## Computed shear modulus, elastic constant C44, maximum zone-centre phonon frequency without LO shift and bulk modulus for a set of crystals of space group P3m1

The following table reports the shear modulus, elastic constant C44, maximum zone-centre phonon frequency without LO shift and bulk modulus of 15 crystals of space group P3m1. All values were computed at the PET-MAD-S 1.6 level with UPET 0.3.1.

```
crystal     shear modulus (GPa)  C44 (GPa)  max. phonon at Γ, no LO shift (cm⁻¹)  bulk modulus (GPa)
Nb2V2CN3                 206.47     199.36                                 675.1              287.06
HfTa2CN2                 121.88     175.90                                 611.4              235.98
VW3CN3                   163.07     133.16                                 655.6              314.06
Si5SnC6                  150.72     125.65                                 924.1              195.68
TaV2Si3C6                115.98      92.95                                 859.6              209.80
AlGaIn4N6                 67.55      57.23                                 774.6              154.42
AlGaBAs3                  53.54      45.61                                 620.8               80.84
Ta2GeSnC2                 39.74      45.37                                 696.7              141.05
AlBSbP                    55.73      40.30                                 656.5               86.37
TaSi2Ge2C                 44.28      34.31                                 638.8              117.96
MgZnPbS3                  14.40      27.41                                 314.0               74.90
BaSrCdAs2                 20.31      22.87                                 160.4               40.88
MgZn5Te5S                 21.86      17.48                                 316.4               47.12
MgCd3Se2S2                16.77      14.71                                 358.7               53.77
GeSnPb2C2                 14.90       3.72                                 539.7               65.53
```

The elastic constant C44 is highest for Nb2V2CN3 (199.36 GPa) and lowest for GeSnPb2C2 (3.72 GPa). The data suggest that the elastic constant C44 is generally higher in crystals whose shear modulus is higher.

An exception is MgZn5Te5S: its shear modulus (21.86 GPa) is higher than that of MgZnPbS3 (14.40 GPa), yet its elastic constant C44 (17.48 GPa) is lower than that of MgZnPbS3 (27.41 GPa). Separating the 4 crystals that contain nitrogen from the others gives mean values of the elastic constant C44 of 141.41 GPa and 42.76 GPa, respectively.